The values of distance to the site's neighbours and gap between filled and empty levels in this table are calculated, not measured. They come from PBEsol runs in VASP 6.6.1 for 17 caesium-doped crystals.

```
crystal     crystal structure                      defect  mean distance to neighbours (Å)  gap between filled and empty levels (eV)
K3NaS2O8                P-3m1  Cs-doped, cell of 42 atoms                            2.779                                     5.380
BaSr3F8                 Pm-3m  Cs-doped, cell of 24 atoms                            2.808                                     0.000
K3SbO4                   P2/c  Cs-doped, cell of 32 atoms                            2.852                                     1.822
BaScGeH                 P-6m2  Cs-doped, cell of 32 atoms                            2.863                                     0.000
BaSrNiWO6               F-43m  Cs-doped, cell of 40 atoms                            2.874                                     0.000
KNaMg2F6               P4/mmm  Cs-doped, cell of 40 atoms                            2.908                                     6.524
Ba2SrTi3O9               Amm2  Cs-doped, cell of 30 atoms                            2.921                                     0.000
BaSrTiSnO6              F-43m  Cs-doped, cell of 40 atoms                            2.979                                     0.000
Rb3CuO2                P2_1/c  Cs-doped, cell of 24 atoms                            3.004                                     1.516
K3Nb3B2O12               P31m  Cs-doped, cell of 40 atoms                            3.126                                     2.429
K2NaCl3                 P-3m1  Cs-doped, cell of 24 atoms                            3.264                                     4.880
KB3H3                   Fm-3m  Cs-doped, cell of 56 atoms                            3.279                                     4.692
K2SnCl6                P2_1/c  Cs-doped, cell of 36 atoms                            3.494                                     2.751
KNiPS4               P4_2/mnm  Cs-doped, cell of 28 atoms                            3.552                                     0.918
Rb2PtCl6                Fm-3m  Cs-doped, cell of 36 atoms                            3.556                                     1.816
Rb2Pt3S4                 Fmmm  Cs-doped, cell of 36 atoms                            3.795                                     1.359
RbZn4As3               P4/mmm  Cs-doped, cell of 32 atoms                            3.917                                     0.000
```

Knowing the distance to the site's neighbours of a crystal in this table says little about its gap between filled and empty levels. Averaged over the 3 crystals that contain sodium, the gap between filled and empty levels is 5.595 eV. Averaged over all others, it is 1.236 eV.